Minimum direct gap, mean nearest-neighbour distance, density and formation energy across crystals of two elements

Below are minimum direct gap, mean nearest-neighbour distance, density and formation energy of 9 crystals of two elements. All values come from PBE calculations in the unnamed plane-wave code.

| crystal | minimum direct gap (eV) | mean nearest-neighbour distance (Å) | density (g/cm³) | formation energy (eV/atom) |
|---|---|---|---|---|
| Si9Sn (I-4m2) | 0.30 | 2.401 | 2.83 | 0.0625 |
| SiGe (wurtzite) | 0.38 | 2.419 | 3.81 | 0.0396 |
| LaAs (P6_3/mmc) | 0.41 | 3.011 | 4.91 | −1.3383 |
| SiGe3 (C2/m) | 0.42 | 2.419 | 4.46 | 0.0113 |
| In2O3 (C2/m) | 0.76 | 2.088 | 6.38 | −1.4685 |
| LaAs (zinc blende) | 1.45 | 2.948 | 4.50 | −1.0812 |
| GeO2 (C222_1) | 3.28 | 1.755 | 3.40 | −1.5617 |
| HfO2 (P4_2/nmc) | 4.73 | 2.070 | 10.22 | −3.4073 |
| SiO2 (P6_322) | 5.49 | 1.620 | 2.05 | −2.7805 |

The mean nearest-neighbour distance ranges from 1.620 Å for SiO2 to 3.011 Å for LaAs (P6_3/mmc). The minimum direct gap and the mean nearest-neighbour distance largely run against each other: a larger minimum direct gap usually comes with a smaller mean nearest-neighbour distance. Against this tendency, LaAs (zinc blende) has a larger minimum direct gap than Si9Sn (1.45 eV against 0.30 eV) and still a larger mean nearest-neighbour distance (2.948 Å against 2.401 Å).

Measured volumes are usually slightly smaller than those from PBE, so the densities here are likely slightly too low.